Here are the maximum shift of a host atom and outward shift of the neighbours I calculated for 11 point defects in crystals that contain oxygen, using MACE-MPA-0 as implemented in MACE.

```
crystal    crystal structure                                             defect  max. shift of a host atom (Å)  mean outward shift of neighbours (Å)
Zr3O                  P6_322                        O vacancy, cell of 23 atoms                           0.03                                  0.02
Ga4GeO8                 C2/m  Ge-on-Ga antisite (4-fold site), cell of 26 atoms                           0.08                                 −0.07
WO3                ReO3 type                        O vacancy, cell of 31 atoms                           0.12                                  0.04
ScTaO4                I4_1md                Ta-on-Sc antisite, cell of 36 atoms                           0.13                                 −0.10
LaAlO3                  Imma          O vacancy (site 2 of 2), cell of 39 atoms                           0.13                                  0.13
CuO                 P4_2/mmc                       Cu vacancy, cell of 31 atoms                           0.20                                  0.19
GeSnO4                P2_1/c                       Sn vacancy, cell of 35 atoms                           0.20                                  0.06
AlGa2InO6                 R3         Ga vacancy (site 2 of 2), cell of 39 atoms                           0.22                                  0.19
Ba4Ta2O9              P6_3/m         Ba vacancy (site 1 of 3), cell of 29 atoms                           0.35                                  0.15
CrBiO3                   R32          O vacancy (2-fold site), cell of 29 atoms                           0.46                                  0.20
Na2FeO4                 Cmcm          O vacancy (4-fold site), cell of 27 atoms                           0.70                                  0.33
```

The outward shift of the neighbours and the maximum shift of a host atom broadly go together here, so that a larger outward shift of the neighbours usually comes with a larger maximum shift of a host atom. Not every pair fits, though. The O vacancy in Zr3O has an outward shift of the neighbours of 0.02 Å and the Ta-on-Sc antisite in ScTaO4 one of −0.10 Å, so the O vacancy in Zr3O is the one with the larger outward shift of the neighbours, and still its maximum shift of a host atom of 0.03 Å is smaller than the 0.13 Å of the Ta-on-Sc antisite in ScTaO4. Of all the crystals in the table, the O vacancy in Na2FeO4 has the largest outward shift of the neighbours, at 0.33 Å, while the Ta-on-Sc antisite in ScTaO4 has the smallest, at −0.10 Å.